## Formation energy, lattice parameter a and lattice parameter b across crystals of space group P1 that contain sulfur

Ran 16 crystals of space group P1 that contain sulfur in the unnamed plane-wave code with PBE. The table lists the resulting formation energy, lattice parameter a and lattice parameter b.

```
crystal         formation energy (eV/atom)  a (Å)  b (Å)
Sn4S7O                             -0.3200  5.774  6.221
Ga4Te5S                            -0.3538  7.263  7.343
AlGaIn2Se3S3                       -0.5739  6.542  6.559
Na3LiFe4S8                         -0.7192  6.400  6.641
Si2Sn2Se7S                         -0.3961  6.167  6.486
HfSn3TeSe2S5                       -0.5522  7.540  7.609
ZnCd4HgSe5S                        -0.5681  8.241  8.604
Li4Ge2Se5S                         -0.8025  6.735  6.915
Ga2TeS2                            -0.5270  6.729  7.150
Si3SnSe7S                          -0.4159  6.064  6.336
SiSn3Se7S                          -0.3463  6.234  6.651
Zn3Cd8HgSe10S2                     -0.6075  8.196  8.526
Sn4S3O5                            -0.9108  5.261  5.724
ZnCd8Hg3Se10S2                     -0.5263  8.303  8.666
Hf2Sn2TeSe2S5                      -0.8178  7.509  7.537
AlGaIn2Se4S2                       -0.5555  6.602  6.627
```

Largest value of lattice parameter a is for ZnCd8Hg3Se10S2 (8.303 Å). Smallest is for Sn4S3O5 (5.261 Å). Trend: larger lattice parameter b, larger lattice parameter a. It holds for most rows, not all. SiSn3Se7S is an exception with respect to AlGaIn2Se3S3. Its lattice parameter b is larger (6.651 Å against 6.559 Å), but its lattice parameter a is smaller (6.234 Å against 6.542 Å). Mean lattice parameter a for the 3 crystals that contain cadmium: 8.247 Å. For the rest: 6.525 Å.